# Volume per atom and minimum direct gap of crystals that contain barium

For 9 crystals that contain barium I calculated the volume per atom and minimum direct gap with MS-B86bl, using VASP, and collected the results below. Mean atomic mass is listed for reference. It follows from the formula.

| crystal | mean atomic mass (u) | volume per atom (Å³) | minimum direct gap (eV) |
|---|---|---|---|
| BaSe (CsCl type) | 108.15 | 32.2 | 1.861 |
| BaBr2 (fluorite) | 99.05 | 40.3 | 5.407 |
| Ba3SeS2 (P-3m1) | 92.51 | 35.0 | 2.702 |
| BaSrO2 (P4/mmm) | 64.24 | 19.9 | 2.648 |
| BaSnO3 (cubic perovskite) | 60.81 | 14.5 | 1.367 |
| Ba2HfTiO6 (Fm-3m) | 59.70 | 13.8 | 2.712 |
| Ba2TiSnO6 (Fm-3m) | 53.72 | 13.7 | 3.041 |
| Ba2ZrTiO6 (Fm-3m) | 50.97 | 14.0 | 2.652 |
| BaTiO3 (R3m) | 46.64 | 13.2 | 2.894 |

There is a rough trend. A higher mean atomic mass usually comes with a larger volume per atom. This does not hold for BaSe and BaBr2, though: the mean atomic mass of BaSe is higher (108.15 u compared with 99.05 u), yet its volume per atom is smaller than that of BaBr2 (32.2 Å³ compared with 40.3 Å³). The 6 crystals that contain oxygen have a mean volume per atom of 14.8 Å³, the others one of 35.8 Å³.

Keep in mind that some of these crystals exist only on paper. Calculations of this kind don't show which ones can be made.